**Density and volume per atom for a set of crystals of three elements**

The values in the table come from r2SCAN+D3(BJ) calculations in VASP 6.6.1 and give the density and volume per atom of 10 crystals of three elements. The mean atomic mass is given by the formula and is not a calculated result.

| crystal | density (g/cm³) | mean atomic mass (u) | volume per atom (Å³) |
|---|---|---|---|
| W4TeSe7 (Pm) | 9.247 | 118.0 | 21.2 |
| Bi8Se3S (P3m1) | 8.818 | 161.7 | 30.5 |
| CuSn3O4 (P4mm) | 6.150 | 60.5 | 16.3 |
| NbTeS (P2/m) | 6.054 | 84.2 | 23.1 |
| VGe2Sb (P3m1) | 5.854 | 79.5 | 22.5 |
| Ga6SbAs5 (P3m1) | 5.413 | 76.2 | 23.4 |
| CuSe2O5 (C2/c) | 4.621 | 37.7 | 13.5 |
| LiBeAs (P4/nmm) | 3.592 | 30.3 | 14.0 |
| GaH2N (P3m1) | 3.502 | 21.4 | 10.2 |
| As2SeS2 (I4_1md) | 3.380 | 58.6 | 28.8 |

On the whole, the mean atomic mass rises with the volume per atom, with some exceptions. An exception is As2SeS2: its volume per atom of 28.8 Å³ is larger than that of W4TeSe7 (21.2 Å³), while its mean atomic mass of 58.6 u is lower than that of W4TeSe7 (118.0 u). Bi8Se3S has the largest volume per atom in the table, 30.5 Å³, and GaH2N has the smallest, 10.2 Å³.